# Point defects in crystals that contain hafnium: gap between filled and empty levels, outward shift of the neighbours and defect formation energy

The table lists gap between filled and empty levels, outward shift of the neighbours and defect formation energy for 9 point defects in crystals that contain hafnium, calculated with PBEsol in the unnamed code.

\begin{tabular}{lrrrrr}
\hline
crystal & crystal structure & defect & gap between filled and empty levels (eV) & mean outward shift of neighbours (Å) & defect formation energy (eV) \\
\hline
HfO2 & P2\_1/c & Hf vacancy, cell of 23 atoms & 0.0 & 0.2 & 16.81 \\
ZrHfO4 & I4\_1/a & Hf vacancy, cell of 23 atoms & 0.0 & 0.1 & 16.64 \\
HfTiSe4 & Pc & Ti vacancy, cell of 23 atoms & 0.0 & 0.1 & 4.57 \\
ZrHf2TiO8 & I-4 & Zr-on-Hf antisite (8-fold site), cell of 48 atoms & 3.4 & 0.0 & 0.09 \\
ZrHf2N4 & Cmcm & Hf-on-Zr antisite, cell of 42 atoms & 0.0 & 0.0 & 0.03 \\
HfTiO4 & C2/m & O vacancy (site 2 of 4), cell of 35 atoms & 0.6 & 0.0 & 6.05 \\
ZrHfTi2O8 & C222 & Ti vacancy, cell of 35 atoms & 0.9 & -0.1 & 12.42 \\
HfGeO4 & P6\_3mc & O vacancy (site 2 of 2), cell of 35 atoms & 3.8 & -0.3 & 4.21 \\
Hf2SeS3 & – & Hf vacancy (next to 5 S and 1 Se), sheet, cell of 35 atoms & 1.2 & -0.4 & 6.56 \\
\hline
\end{tabular}

Of all entries, the Hf vacancy in HfO2 has the largest outward shift of the neighbours, 0.2 Å, and the Hf vacancy in Hf2SeS3 the smallest outward shift of the neighbours, −0.4 Å. A larger gap between filled and empty levels mostly goes with a smaller outward shift of the neighbours in this set. The tendency does not hold in every case. Compare the Zr-on-Hf antisite in ZrHf2TiO8 and the Ti vacancy in ZrHfTi2O8: the former has the larger gap between filled and empty levels (3.4 eV against 0.9 eV), but its outward shift of the neighbours is larger (0.0 Å against −0.1 Å).

The defects are neutral. Their energies refer to atoms exchanged with the pure elements.